The following table covers 8 point defects in crystals that contain titanium. Their distance to the site's neighbours and density of states near the Fermi level are not measured values but results of PBEsol calculations that I carried out with the unnamed code.

```
crystal  crystal structure                      defect  mean distance to neighbours (Å)  DOS within 0.4 eV of the Fermi level (states/eV per atom)
Ti2CN                 Pmmn                    6.25% Pb                             2.25                                                        0.3
Ti3CN2                Immm  Hf-doped, cell of 30 atoms                             2.18                                                        0.3
TiN              rock salt   C-doped, cell of 32 atoms                             2.09                                                        0.4
HfTiSi4               F222  Ni-doped, cell of 36 atoms                             2.83                                                        0.4
TiAl3           Cu3Au type  Hf-doped, cell of 32 atoms                             2.83                                                        0.5
Ti2SiGe               C2/m                      20% As                             2.83                                                        0.6
ZrTiCu2                 Cm                      25% Ag                             2.71                                                        1.0
Ti                     hcp                    3.12% Sr                             3.03                                                        1.3
```

As a tendency, the distance to the site's neighbours and the density of states near the Fermi level rise together: the crystals whose distance to the site's neighbours is larger are mostly those whose density of states near the Fermi level is higher. The tendency does not hold for Ti2CN with 6.25% Pb and C-doped TiN. The distance to the site's neighbours is 2.25 Å for Ti2CN with 6.25% Pb and 2.09 Å for C-doped TiN, so it is larger for Ti2CN with 6.25% Pb, whereas the density of states near the Fermi level of Ti2CN with 6.25% Pb (0.3 states/eV per atom) is lower than that of C-doped TiN (0.4 states/eV per atom). Averaged over the 3 crystals that contain nitrogen, the density of states near the Fermi level is 0.3 states/eV per atom. For the rest of the table, the mean is 0.8 states/eV per atom.